Crystals that contain cadmium: density and volume per atom

Calculations with PBE in VASP 6.6.1 gave density and volume per atom for 19 crystals that contain cadmium. The results are listed below. The mean atomic mass is not a calculated result. It follows from the formula.

```
crystal               structure  density (g/cm³)  mean atomic mass (u)  volume per atom (Å³)
V2CdO6                     C2/m            3.802                  34.5                  15.1
MgZn2Cd3O6                 P3m1            5.570                  49.0                  14.6
CdF2                       Pbcn            5.293                  50.1                  15.7
CdSnO3                      R-3            6.810                  55.8                  13.6
CdCu2SnS4                 I-42m            4.621                  60.8                  21.9
RbCdCl3        cubic perovskite            3.428                  60.8                  29.5
Ca4Cd4As3PCl4             P-6m2            3.612                  63.0                  28.9
Mg3Zn4CdSe8                  Pm            4.370                  67.4                  25.6
Mg2CdPI3                 P4/mmm            4.683                  81.8                  29.0
LiCdAg2                 Heusler            7.692                  83.8                  18.1
Cd2SeS                     Ima2            4.996                  84.0                  27.9
MgCd3Se4                  P-43m            4.841                  84.7                  29.0
Cd6TeSe2S3               P4/mmm            6.301                  88.0                  23.2
ZnCd2TeSe2                 Imm2            5.370                  96.0                  29.7
MgZnCd2Te3Se                 Pm            4.994                  97.0                  32.3
Cd5Te2Se3                  Imm2            5.428                 105.4                  32.2
CdSnTeSe                   Ima2            6.163                 109.4                  29.5
CdHg4Se4S                  Imm2            7.032                 126.3                  29.8
CdPtPb             half-Heusler           11.724                 171.6                  24.3
```

Where the mean atomic mass is higher, the volume per atom is mostly larger too. Cd6TeSe2S3 does not follow this. Its mean atomic mass is higher than that of RbCdCl3, 88.0 u against 60.8 u. Yet its volume per atom is smaller: 23.2 Å³ against 29.5 Å³. CdPtPb and ZnCd2TeSe2 form a further exception. CdPtPb has the higher mean atomic mass (171.6 u, with 96.0 u for ZnCd2TeSe2). Its volume per atom is nevertheless smaller (24.3 Å³, with 29.7 Å³ for ZnCd2TeSe2).